Computed density of states near the Fermi level and maximum shift of a host atom of nitrogen interstitials

This table gives calculated values of the density of states near the Fermi level and maximum shift of a host atom for 9 nitrogen interstitials. All values come from PBEsol calculations run in VASP.

```
crystal   crystal structure                            defect  DOS within 0.4 eV of the Fermi level (states/eV per atom)  max. shift of a host atom (Å)
Ir3W               P6_3/mmc  N interstitial, cell of 25 atoms                                                      0.596                            0.1
Al                      hcp  N interstitial, cell of 37 atoms                                                      0.391                            0.2
W2B                  I4/mcm  N interstitial, cell of 25 atoms                                                      0.514                            0.3
TaNbC2                P-3m1  N interstitial, cell of 33 atoms                                                      0.262                            0.3
Ta5Si3             P6_3/mcm  N interstitial, cell of 33 atoms                                                      0.472                            0.1
Pt4Si3Ge             Pmc2_1  N interstitial, cell of 33 atoms                                                      0.239                            0.7
TiN               rock salt  N interstitial, cell of 33 atoms                                                      0.375                            0.6
Nb2CN                 P-3m1  N interstitial, cell of 37 atoms                                                      0.382                            0.6
ZrHf5N6                P2/m  N interstitial, cell of 25 atoms                                                      0.247                            0.3
```

The highest density of states near the Fermi level in the table belongs to the N interstitial in Ir3W and the lowest density of states near the Fermi level to the N interstitial in Pt4Si3Ge. The density of states near the Fermi level and the maximum shift of a host atom tend to move in opposite directions in this table, although not every pair of crystals follows the pattern. The N interstitial in Nb2CN and the N interstitial in ZrHf5N6 go against this tendency. The density of states near the Fermi level is 0.382 states/eV per atom for the N interstitial in Nb2CN and 0.247 states/eV per atom for the N interstitial in ZrHf5N6, so it is higher for the N interstitial in Nb2CN, but the maximum shift of a host atom of the N interstitial in Nb2CN is larger: 0.6 Å compared with 0.3 Å.